# Table of refractive index, band gap and density for crystals that contain scandium

The table below lists the refractive index, band gap and density of 6 crystals that contain scandium, calculated with PBE in VASP.

```
crystal           long-wavelength refractive index  band gap (eV)  density (g/cm³)
ScTaO4 (I-4m2)                                 2.2           2.71              5.9
Sc2AlGaN4 (R3m)                                3.0           0.74              4.9
Sc2CdSe4 (P-42m)                               2.5           1.65              4.0
ScAlMgO4 (R3m)                                 1.9           4.22              3.4
NaScPBr (R3m)                                  2.6           2.10              3.1
LiScN2O7 (C2)                                  2.1           2.06              2.8
```

As a rule, the band gap tends to be smaller where the refractive index is higher. An example that does not fit is ScTaO4, whose refractive index (2.2) is higher than that of LiScN2O7 (2.1), although its band gap (2.71 eV) is larger than that of LiScN2O7 (2.06 eV).